Below are the density of states near the Fermi level and maximum atomic spin moment of 15 films with (111) faces. All values come from LDA calculations run in FLEUR. Before the present calculations, each structure was relaxed with PBEsol.

| crystal | crystal structure | film | DOS within 0.2 eV of the Fermi level (states/eV per atom) | max. spin moment of an atom (μB) |
|---|---|---|---|---|
| VCo2Si3(111) | – | 12 Å, V at the surface | 0.4 | 0.0 |
| MnPt3(111) | Cu3Au type | 20.1 Å | 1.0 | 3.8 |
| Ni3W2Si4(111) | – | 9 Å, W at the surface | 1.0 | 0.0 |
| Ni3Mo2Si4(111) | – | 9 Å, Mo at the surface | 1.1 | 0.9 |
| FeNi3(111) | Cu3Au type | 4.0 Å | 1.2 | 2.8 |
| Co(111) | fcc | 10.0 Å | 1.2 | 1.7 |
| Fe3Pt(111) | Cu3Au type | 4.2 Å | 1.4 | 2.7 |
| TiCo3(111) | – | 8 Å, Co at the surface | 1.4 | 1.0 |
| FeAg(111) | – | 9 Å, Fe at the surface | 1.5 | 3.0 |
| Fe3Ni(111) | Cu3Au type | 8.0 Å | 1.6 | 2.4 |
| Ni2Au3(111) | – | 12 Å, Ni at the surface | 1.6 | 0.6 |
| Mn6Fe9Pt5(111) | – | 11 Å, Mn at the surface | 1.9 | 2.7 |
| Fe(111) | fcc | 11.8 Å | 2.0 | 0.0 |
| Ni(111) | fcc | 6.0 Å | 2.0 | 0.7 |
| Ni2Au(111) | – | 7 Å, Ni at the surface | 2.2 | 0.7 |

Crystals that contain platinum, 3 in total, average 3.1 μB in maximum atomic spin moment, compared with 1.1 μB for the remaining ones. Sorting by maximum atomic spin moment does not produce any recognizable order in the density of states near the Fermi level.